### Maximum gap near the Fermi level, change in volume per atom and substitution energy for a set of bismuth-doped crystals: calculated values

The table below lists the maximum gap near the Fermi level, change in volume per atom and substitution energy of 11 bismuth-doped crystals, calculated with HSE06 in the unnamed code.

```json
[
  {"crystal": "Ta2O5", "crystal structure": "C2/c", "defect": "Bi-doped, cell of 28 atoms", "max. gap near the Fermi level (eV)": 3.27, "change in volume (%)": 1.3, "substitution energy (eV)": 8.5},
  {"crystal": "ScTaO4", "crystal structure": "P2/c", "defect": "Bi-doped, cell of 24 atoms", "max. gap near the Fermi level (eV)": 3.98, "change in volume (%)": 1.8, "substitution energy (eV)": 8.3},
  {"crystal": "SiO2", "crystal structure": "C2/c", "defect": "Bi-doped, cell of 24 atoms", "max. gap near the Fermi level (eV)": 4.04, "change in volume (%)": 4.9, "substitution energy (eV)": 8.1},
  {"crystal": "TaNO", "crystal structure": "C2/m", "defect": "Bi-doped, cell of 48 atoms", "max. gap near the Fermi level (eV)": 2.48, "change in volume (%)": 1.2, "substitution energy (eV)": 7.8},
  {"crystal": "SrSc2O4", "crystal structure": "Cmcm", "defect": "Bi-doped, cell of 42 atoms", "max. gap near the Fermi level (eV)": 3.39, "change in volume (%)": 2.6, "substitution energy (eV)": 7.3},
  {"crystal": "Sr2SnO4", "crystal structure": "Cmce", "defect": "Bi-doped, cell of 28 atoms", "max. gap near the Fermi level (eV)": 2.03, "change in volume (%)": 4.0, "substitution energy (eV)": 3.4},
  {"crystal": "Cu2HgSiTe4", "crystal structure": "I-42m", "defect": "Bi-doped, cell of 32 atoms", "max. gap near the Fermi level (eV)": 0.36, "change in volume (%)": 0.5, "substitution energy (eV)": 1.4},
  {"crystal": "In2Si2O7", "crystal structure": "C2/m", "defect": "Bi-doped, cell of 33 atoms", "max. gap near the Fermi level (eV)": 4.44, "change in volume (%)": 2.0, "substitution energy (eV)": 1.4},
  {"crystal": "Ga2TeS2", "crystal structure": "I4_1md", "defect": "Bi-doped, cell of 40 atoms", "max. gap near the Fermi level (eV)": 1.57, "change in volume (%)": 0.1, "substitution energy (eV)": 1.3},
  {"crystal": "Ga2TeSe2", "crystal structure": "I4_1md", "defect": "Bi-doped, cell of 30 atoms", "max. gap near the Fermi level (eV)": 1.31, "change in volume (%)": 0.1, "substitution energy (eV)": 1.3},
  {"crystal": "In2S3", "crystal structure": "R-3c", "defect": "Bi-doped, cell of 40 atoms", "max. gap near the Fermi level (eV)": 1.32, "change in volume (%)": 1.5, "substitution energy (eV)": 1.1}
]
```

Of the crystals in the table, Bi-doped In2Si2O7 has the largest maximum gap near the Fermi level at 4.44 eV, and Bi-doped Cu2HgSiTe4 the smallest at 0.36 eV. A larger maximum gap near the Fermi level mostly goes together with a larger change in volume per atom in this table.

The tendency does not hold for Bi-doped ScTaO4 and Bi-doped Sr2SnO4: with 3.98 eV the maximum gap near the Fermi level of Bi-doped ScTaO4 is larger than the 2.03 eV of Bi-doped Sr2SnO4, while the change in volume per atom of Bi-doped ScTaO4, 1.8 %, is smaller than that of Bi-doped Sr2SnO4, 4.0 %. The tendency likewise fails for Bi-doped TaNO relative to Bi-doped In2S3. With values of 2.48 eV and 1.32 eV, the maximum gap near the Fermi level of Bi-doped TaNO is larger, whereas its change in volume per atom (1.2 %) is smaller than that of Bi-doped In2S3 (1.5 %). For the 7 crystals that contain oxygen, the maximum gap near the Fermi level averages 3.38 eV. The corresponding figure for the other crystals is 1.14 eV.

All defects are treated as neutral, and their energies refer to atoms exchanged with the pure elements.